In this example we consider 12 crystals that contain oxygen. For each of them the formation energy and effective hole mass were calculated at the r2SCAN level using VASP 6.6.1, and the results are collected in the following table.

\begin{tabular}{lrr}
\hline
crystal & formation energy (eV/atom) & hole mass (mₑ) \\
\hline
Al2Ga2GeO8 (C2/m) & -2.538 & 2.9 \\
V2O5 (Pmmn) & -2.485 & 2.6 \\
SiP12O20 (I23) & -1.399 & 2.1 \\
RuGe3O8 (Immm) & -1.686 & 2.0 \\
LaTaO4 (P2/c) & -3.563 & 1.9 \\
KScZr2O6 (Amm2) & -3.349 & 1.8 \\
Sc2AlInO6 (R3) & -3.192 & 1.8 \\
GeSnO4 (P2\_1/c) & -1.848 & 1.4 \\
ScNbO4 (P-4m2) & -3.271 & 1.3 \\
BaTiO3 (cubic perovskite) & -3.451 & 1.2 \\
Ba3SnO4 (Amm2) & -2.496 & 0.7 \\
Ag3PO3 (R3c) & -0.983 & 0.6 \\
\hline
\end{tabular}

The effective hole mass ranges from 0.6 mₑ for Ag3PO3 to 2.9 mₑ for Al2Ga2GeO8. The effective hole mass does not follow the formation energy in any clear way here. The crystals Al2Ga2GeO8 and Ba3SnO4 agree closely in formation energy (−2.538 eV/atom against −2.496 eV/atom) but differ markedly in effective hole mass (2.9 mₑ against 0.7 mₑ).